Results for crystals of space group C2/m that contain oxygen: minimum direct gap and lattice parameter c

For 9 crystals of space group C2/m that contain oxygen, the minimum direct gap and lattice parameter c were calculated with PBEsol using the unnamed plane-wave code, and the results are given below.

```
crystal    minimum direct gap (eV)  c (Å)
ScAlGa2O6                      1.8  4.869
ScAlIn2O6                      1.6  5.182
Lu2ScAlO6                      3.8  5.299
La2ScAlO6                      4.1  5.554
La2ScGaO6                      4.3  5.620
Al2O3                          4.8  5.634
La2ScInO6                      4.4  5.751
Ga2O3                          2.2  5.810
In2O3                          0.9  6.856
```

No clear tendency links the minimum direct gap of these crystals to their lattice parameter c. A mean lattice parameter c of 5.379 Å holds for the 6 crystals that contain scandium, and a mean of 6.100 Å for all others. The series La2ScAlO6 5.554 Å, La2ScGaO6 5.620 Å, La2ScInO6 5.751 Å changes only one element, down its group, and the lattice parameter c increases each time.